Elastic constant C44, lattice parameter a and transverse speed of sound for a set of crystals of space group P4/nmm that contain silver

In this example we computed the elastic constant C44, lattice parameter a and transverse speed of sound of 8 crystals of space group P4/nmm that contain silver. Every calculation used PET-OMat-S and was run in UPET 0.3.1.

```
crystal	C44 (GPa)	a (Å)	transverse speed of sound (km/s)
ZrAgGe2	57.30	3.91	2.5
Ag2AuPdSn2	8.66	4.07	1.2
MgAgSb	14.20	4.44	1.6
NaAgSe	15.09	4.28	1.8
ZrAg	68.17	3.50	2.4
CoAg	52.59	2.80	2.0
SrAg2As2	18.20	4.47	1.6
LaAgSb2	32.85	4.44	2.1
```

Looking down the transverse speed of sound column, we found the largest value for ZrAgGe2 (2.5 km/s) and the smallest for Ag2AuPdSn2 (1.2 km/s). The elastic constant C44 and the transverse speed of sound tended to move together. Crystals whose elastic constant C44 was higher mostly had a transverse speed of sound that was higher. The trend did not hold for every pair. ZrAg had the higher elastic constant C44 (68.17 GPa against 57.30 GPa), yet its transverse speed of sound (2.4 km/s) was lower than that of ZrAgGe2 (2.5 km/s).